We calculated the lattice parameters a of 9 crystals of space group Im-3m that contain gallium with PBEsol in VASP. The results are collected in the table below. The column with the mean atomic mass was not calculated. It is obtained from the formula of each crystal.

```
crystal    mean atomic mass (u)  a (Å)
Mn12Al3Ga                    51   7.18
Ga4Cu                        68   5.62
CrGa4                        66   5.58
Ga7Pd3                       81   8.73
Ga7Pt3                      107   8.76
Mn12AlGa3                    56   7.17
MnGa4Ir3                    114   5.99
Ga4FeIr3                    114   5.97
MnGa4                        67   5.52
```

Among these crystals, the lattice parameter a ranges from 5.52 Å for MnGa4 to 8.76 Å for Ga7Pt3. The mean atomic mass does not follow the lattice parameter a in any clear way for these crystals. Compare Ga7Pd3 and Ga7Pt3. Their lattice parameters a are close, 8.73 Å against 8.76 Å. Their mean atomic masses are not: 81 u against 107 u.